**Selenium vacancies and their calculated density of states near the Fermi level and maximum shift of a host atom**

We calculate the density of states near the Fermi level and maximum shift of a host atom of 8 selenium vacancies with r2SCAN+D3(BJ), using VASP, and collect the values in the table below.

| crystal | crystal structure | defect | DOS within 0.4 eV of the Fermi level (states/eV per atom) | max. shift of a host atom (Å) |
|---|---|---|---|---|
| Ta2Se | P4/nmm | Se vacancy, cell of 23 atoms | 0.5 | 0.08 |
| NbMoSe4 | P-6m2 | Se vacancy (next to 3 Mo), cell of 23 atoms | 0.5 | 0.06 |
| TaMoSe2S2 | P-6m2 | Se vacancy, cell of 23 atoms | 0.4 | 0.06 |
| HfTeSe | P3m1 | Se vacancy, cell of 26 atoms | 0.4 | 0.36 |
| Mo2Te3Se | P2_1/m | Se vacancy, cell of 23 atoms | 0.4 | 0.16 |
| ZrTeSe | P3m1 | Se vacancy, cell of 26 atoms | 0.3 | 0.35 |
| Hf4TeSe7 | P3m1 | Se vacancy (site 7 of 7), cell of 35 atoms | 0.3 | 0.36 |
| TaSnSe4 | P2/m | Se vacancy (next to 2 Sn and 1 Ta), cell of 23 atoms | 0.3 | 0.51 |

Of the crystals in the table, 3 contain molybdenum. Their mean maximum shift of a host atom is 0.09 Å, that of the others 0.33 Å. In most cases, a crystal with a larger maximum shift of a host atom has a lower density of states near the Fermi level. Compared with the Se vacancy in TaMoSe2S2, the Se vacancy in Ta2Se has a larger maximum shift of a host atom, 0.08 Å against 0.06 Å, but a density of states near the Fermi level that is higher, 0.5 states/eV per atom against 0.4 states/eV per atom.